## Density and mean nearest-neighbour distance of crystals that contain nickel

Calculations with r2SCAN+rVV10 in the unnamed code give the density and mean nearest-neighbour distance for the 16 crystals that contain nickel in the table below. Unlike the other columns, the mean atomic mass needs no calculation of this kind, since the formula alone fixes it.

| crystal | mean atomic mass (u) | density (g/cm³) | mean nearest-neighbour distance (Å) |
|---|---|---|---|
| La2Ni2Sn (P4/mbm) | 102.8 | 7.729 | 2.7724 |
| Y4Ni3PtSb4 (P-43m) | 101.2 | 7.772 | 2.7513 |
| NiSb2 (Pnnm) | 100.7 | 8.017 | 2.5283 |
| NiPdSn (I4/mmm) | 94.6 | 9.933 | 2.6543 |
| Hf6CoNi3Si6 (Cm) | 92.2 | 10.254 | 2.4329 |
| ZrNiGe (half-Heusler) | 74.2 | 7.421 | 2.5288 |
| Mn6NiPtN2 (P4/mmm) | 61.1 | 10.047 | 1.9951 |
| TiNiGe (half-Heusler) | 59.7 | 6.765 | 2.4263 |
| AlNi2Ge (P4/mmm) | 54.2 | 7.625 | 2.4879 |
| Mn6AlNi (Pm-3) | 51.9 | 6.054 | 2.4698 |
| Ti6AlNi (Pm-3) | 46.6 | 4.971 | 2.5024 |
| Al3CoNiCu (Cmcm) | 43.7 | 6.000 | 2.4300 |
| NiAsO4 (I4_1md) | 32.9 | 5.973 | 1.8142 |
| TiNi4SiO8 (F-43m) | 31.3 | 5.355 | 1.8213 |
| Ni3SO6 (R3) | 30.4 | 5.620 | 1.7799 |
| Mg2NiO3 (Immm) | 25.9 | 4.717 | 2.0838 |

Crystals with a larger mean nearest-neighbour distance mostly have a higher mean atomic mass as well. One exception: Ti6AlNi has a larger mean nearest-neighbour distance than Mn6NiPtN2 (2.5024 Å against 1.9951 Å), while its mean atomic mass is lower (46.6 u against 61.1 u). Take Hf6CoNi3Si6 and Mn6AlNi: their mean nearest-neighbour distances (2.4329 Å and 2.4698 Å) are close, while their mean atomic masses (92.2 u and 51.9 u) are clearly apart. The mean nearest-neighbour distance is largest for La2Ni2Sn, at 2.7724 Å, and smallest for Ni3SO6, at 1.7799 Å.